Crystals of space group R3m: minimum direct gaps

For 9 crystals of space group R3m, minimum direct gaps were calculated with optB88-vdW using SIESTA. The results are tabulated below. Structural relaxation preceded these calculations and was done with r2SCAN. Mean atomic masses are taken from the formulas, not from the calculations.

```
crystal     mean atomic mass (u)  minimum direct gap (eV)
Ba2AuN                    121.41                    0.981
Mg3Pb5SeS7                 88.27                    0.921
GaAlSb2                    85.06                    0.375
Ga2In2AsP3                 67.12                    0.237
GaAlAs2                    61.64                    1.003
InGaZnO4                   44.85                    1.317
MgZn4S5                    44.61                    2.426
GaAlP2                     39.66                    1.978
InBN2                      38.41                    1.046
```

A higher mean atomic mass generally goes with a smaller minimum direct gap in this set. The trend does not hold for Ba2AuN and Ga2In2AsP3. With 121.41 u against 67.12 u, the mean atomic mass of Ba2AuN is higher, while its minimum direct gap, 0.981 eV against 0.237 eV, is larger.

The mean atomic mass is higher for MgZn4S5 (44.61 u) than for InBN2 (38.41 u), but the minimum direct gap is larger for MgZn4S5 (2.426 eV) than for InBN2 (1.046 eV), so this pair is another exception. The minimum direct gap is largest for MgZn4S5, at 2.426 eV, and smallest for Ga2In2AsP3, at 0.237 eV.